# Calculated density and minimum direct gap for crystals that contain sulfur

Using r2SCAN+D4 in the unnamed code, the density and minimum direct gap were calculated for 12 crystals that contain sulfur, and the results are tabulated below. The mean atomic mass column follows directly from each formula and was not calculated.

```
crystal       structure  density (g/cm³)  mean atomic mass (u)  minimum direct gap (eV)
LiH3CS3          Pna2_1              1.3                    15                     2.80
H5C9SClO            P-1              1.7                    12                     1.44
RbK5S6             Amm2              2.1                    39                     2.10
Mg5ZnS6              R3              2.4                    32                     3.88
As2H2C9S2Cl2        P-1              2.4                    23                     0.98
Na3SI             Pm-3m              2.6                    46                     3.17
MgCu2SiS4        Pmn2_1              3.5                    38                     2.28
Mg2Cd3S5          I-4m2              3.8                    55                     2.37
Be2InCuS4         I-42m              3.9                    41                     2.11
ZnS              P6_3mc              4.2                    49                     2.79
GaInSeS           P-6m2              4.8                    74                     1.16
InS                C2/m              5.1                    73                     2.04
```

Of all the entries, InS has the highest density, at 5.1 g/cm³. The lowest density, 1.3 g/cm³, is found for LiH3CS3. On the whole, the mean atomic mass rises with the density.

Mg5ZnS6 and RbK5S6 run against this: Mg5ZnS6 has the higher density (2.4 g/cm³ against 2.1 g/cm³), yet its mean atomic mass is lower, 32 u against 39 u. Density equals mean atomic mass over volume per atom. RbK5S6 has the heavier atoms, but at 30.79 Å³ per atom, against 21.93 Å³ for Mg5ZnS6, they are spread out enough to make it the less dense. The mean density is 4.6 g/cm³ over the 3 crystals that contain indium and 2.7 g/cm³ over the remainder.